## Point defects in crystals that contain nitrogen: maximum atomic spin moment and substitution energy

Using PBEsol as implemented in Quantum ESPRESSO, the maximum atomic spin moment and substitution energy were calculated for 11 point defects in crystals that contain nitrogen. The results are shown below.

```
crystal     crystal structure                      defect  max. spin moment of an atom (μB)  substitution energy (eV)
VFeN2                   P-4m2  Mn-doped, cell of 32 atoms                              0.09                       1.0
FeAg3C6N6               P-31m   P-doped, cell of 32 atoms                              0.62                      -0.6
SiGe5N8                    Cc   C-doped, cell of 28 atoms                              0.44                       3.2
Al2GaN3                    Cm  Pb-doped, cell of 36 atoms                              0.16                       6.3
Al2Ga3InN6               P3m1  Mn-doped, cell of 36 atoms                              3.00                       3.4
Si2N2O                 Cmc2_1  Sb-doped, cell of 30 atoms                              0.18                       6.3
Ti2CrCN2                P-3m1   S-doped, cell of 24 atoms                              1.95                       0.6
CaGeN2                  I-42d  Sb-doped, cell of 32 atoms                              0.12                       3.1
Ge2SiN4                    Cc  In-doped, cell of 28 atoms                              0.11                       2.6
Ge3N4                   I-43d   C-doped, cell of 28 atoms                              0.41                       2.5
AlN                  wurtzite  Sn-doped, cell of 48 atoms                              0.14                       5.4
```

For this set, the maximum atomic spin moment and the substitution energy appear to be unrelated. A mean substitution energy of 5.0 eV is found for the 3 crystals that contain aluminium, and one of 2.3 eV for the rest.